## Films with (11-20) faces that contain carbon: computed surface energy, work function, density of states near the Fermi level and mean nearest-neighbour distance

Below are 14 films with (11-20) faces that contain carbon with their surface energy, work function, density of states near the Fermi level and mean nearest-neighbour distance. The values were calculated with PBEsol, using GPAW.

```
crystal         crystal structure    film  surface energy (J/m²)  work function (eV)  DOS within 0.2 eV of the Fermi level (states/eV per atom)  mean nearest-neighbour distance (Å)
Nb2AlC(11-20)            P6_3/mmc   6.2 Å                  2.884                3.64                                                        0.7                                2.246
Si3Ge4C(11-20)               P3m1   7.5 Å                  0.696                4.57                                                        0.2                                2.215
ZrTiC2(11-20)                R-3m   9.6 Å                  3.568                3.51                                                        0.4                                2.119
MoC(11-20)                WC type   8.7 Å                  3.751                4.32                                                        0.5                                2.113
HfTiC(11-20)                  R3m   7.9 Å                  3.018                3.17                                                        0.9                                2.102
Ge3C(11-20)                 P-6m2   5.4 Å                  0.342                4.62                                                        0.3                                2.086
TaNbC2(11-20)               P-6m2   3.7 Å                  2.380                4.04                                                        0.3                                2.084
TiTaC(11-20)                  R3m   7.7 Å                  3.482                3.41                                                        0.9                                2.076
TiMoC(11-20)                 P3m1   7.5 Å                  3.284                3.60                                                        0.8                                2.043
Ga3InC3(11-20)              P-6m2   5.2 Å                  1.572                4.37                                                        0.4                                2.019
NbGaC2(11-20)               P-3m1   5.3 Å                  1.880                4.58                                                        0.3                                2.008
Si3C(11-20)                   R3m  10.0 Å                  0.975                4.75                                                        0.3                                2.004
LiMoC2(11-20)                R-3m   6.1 Å                  1.190                4.60                                                        0.3                                1.980
TaSi3C4(11-20)               P3m1   7.8 Å                  2.389                4.30                                                        0.2                                1.866
```

Si3C(11-20) has the largest work function in the table (4.75 eV). The smallest work function belongs to HfTiC(11-20) (3.17 eV). In most cases, the crystal with the higher surface energy has the smaller work function.

Not every pair follows the tendency. MoC(11-20) has a higher surface energy than HfTiC(11-20) (3.751 J/m² against 3.018 J/m²), yet its work function of 4.32 eV is larger than the 3.17 eV of HfTiC(11-20). For the 4 crystals that contain titanium, the work function averages 3.42 eV. The remaining crystals average 4.38 eV.